**Results for crystals of two elements: density and mean nearest-neighbour distance**

This table collects our MS1 results for the density and mean nearest-neighbour distance of 17 crystals of two elements. We run all calculations in VASP.

| crystal | structure | density (g/cm³) | mean nearest-neighbour distance (Å) |
|---|---|---|---|
| MgSe | zinc blende | 3.228 | 2.58 |
| BaSi2 | CdI2 type | 4.170 | 2.74 |
| La2O3 | P-3m1 | 6.588 | 2.43 |
| GeO2 | Pa-3 | 6.652 | 1.92 |
| FeNi | P4/mmm | 8.668 | 2.49 |
| InCu2 | P4/nmm | 8.851 | 2.56 |
| Cu2Sn | P4/nmm | 8.865 | 2.55 |
| Ga2Ru | Fddd | 9.605 | 2.55 |
| Cu2Ag | Immm | 9.843 | 2.56 |
| Bi2O3 | P-3m1 | 10.004 | 2.39 |
| In2Ru | Fddd | 10.094 | 2.78 |
| CoMo | Pmma | 10.228 | 2.56 |
| TaAl | Cmmm | 10.515 | 2.80 |
| Hf3C2 | P4/mbm | 13.939 | 2.36 |
| TaC | rock salt | 14.533 | 2.23 |
| Ir3Ge | I4/mcm | 19.370 | 2.50 |
| Au2Pt | Immm | 20.232 | 2.82 |

Of all entries, Au2Pt shows the largest mean nearest-neighbour distance (2.82 Å) and GeO2 the smallest mean nearest-neighbour distance (1.92 Å). In this table, density and mean nearest-neighbour distance show no clear relation. La2O3 and GeO2 have nearly the same density (6.588 g/cm³ and 6.652 g/cm³), but clearly different values of mean nearest-neighbour distance: 2.43 Å and 1.92 Å.